We calculated the minimum optical phonon frequency, maximum zone-centre phonon frequency without LO shift and density for 10 crystals of space group P3m1 using r2SCAN in GPAW, and the results are gathered in the table.

```
crystal,min. optical phonon at Γ (cm⁻¹),"max. phonon at Γ, no LO shift (cm⁻¹)",density (g/cm³)
Al2GaAs3,64.1,378.21,4.2
MgZnPI,56.4,389.13,3.6
CdZnS2,53.0,328.49,4.5
Si3Ge,93.1,498.04,3.1
SrGaSiH,126.5,1164.01,4.1
GeC,107.1,800.56,5.9
Zn3HgSe4,25.8,233.67,6.1
ZnHgTeS,29.2,289.86,6.5
Pb2TeSe,31.4,116.63,6.4
AlGa2SbP2,57.3,397.34,4.2
```

- The highest density in the table belongs to ZnHgTeS, at 6.5 g/cm³. At the other end, Si3Ge has the lowest density, at 3.1 g/cm³.
- The maximum zone-centre phonon frequency without LO shift mostly runs against the density. Crystals whose density is higher generally show a lower maximum zone-centre phonon frequency without LO shift.
- There are exceptions, GeC among them. Its density (5.9 g/cm³) is higher than that of MgZnPI (3.6 g/cm³), while its maximum zone-centre phonon frequency without LO shift (800.56 cm⁻¹) is higher than that of MgZnPI (389.13 cm⁻¹).

Keep in mind that such calculations say nothing about whether each of these crystals can actually be made. Some are known only from calculations.